The lattice parameter c, band gap and volume per atom shown here for 7 crystals of space group Cmmm that contain germanium come from PBE+D3(BJ) calculations run in VASP 6.6.1.

| crystal | c (Å) | band gap (eV) | volume per atom (Å³) |
|---|---|---|---|
| Ni2Pt3Si3Ge2 | 2.70 | 0.00 | 14.54 |
| Ni2Ir3Si3Ge2 | 2.83 | 0.00 | 13.74 |
| Ni2Ru3Si3Ge2 | 2.90 | 0.00 | 12.44 |
| Co3Ni2Si3Ge2 | 2.73 | 0.00 | 11.92 |
| GeSnO4 | 3.08 | 0.73 | 11.04 |
| SiGeN2F2 | 2.83 | 1.31 | 10.23 |
| SiGeO4 | 2.80 | 2.74 | 8.79 |

Of all entries, Ni2Pt3Si3Ge2 has the largest volume per atom, at 14.54 Å³, and SiGeO4 the smallest, at 8.79 Å³. The table shows a tendency for a larger band gap to go along with a smaller volume per atom. Averaged over the 4 crystals that contain nickel, the volume per atom is 13.16 Å³. For the rest it is 10.02 Å³.

Calculations of this kind do not show whether all of these crystals can be made, and some of them exist only on paper.